Change in volume per atom and distance to the site's neighbours of point defects in crystals that contain aluminium

I calculated the change in volume per atom and distance to the site's neighbours of 9 point defects in crystals that contain aluminium with PET-MAD-S 1.6, using UPET 0.3.1, and collected the results in the following table.

| crystal | crystal structure | defect | change in volume (%) | mean distance to neighbours (Å) |
|---|---|---|---|---|
| LiAlO2 | P4_12_12 | Na-doped, cell of 32 atoms | 2.76 | 2.1896 |
| AlPt3 | P4/mbm | 25% Sn | 2.60 | 2.7421 |
| Al3Ag | C2/m | In-doped, cell of 36 atoms | 1.00 | 2.9011 |
| AlGa2As2N | Pm | Mg-doped, cell of 24 atoms | 0.89 | 2.4388 |
| Al2GaN3 | P6_3mc | Zn-doped, cell of 48 atoms | 0.27 | 1.9917 |
| Zr4Al2CN | P-3m1 | Hf-doped, cell of 32 atoms | -0.28 | 2.2288 |
| AlGaSbP | P3m1 | Zn-doped, cell of 36 atoms | -0.31 | 2.4983 |
| Al2Ru | Fddd | 25% Si | -1.81 | 2.6332 |
| Al | I4/mmm | 6.25% Ir | -3.58 | 2.7586 |

The change in volume per atom ranged from -3.58 % for Al with 6.25% Ir to 2.76 % for Na-doped LiAlO2. Within this set of crystals, change in volume per atom and distance to the site's neighbours showed no clear connection.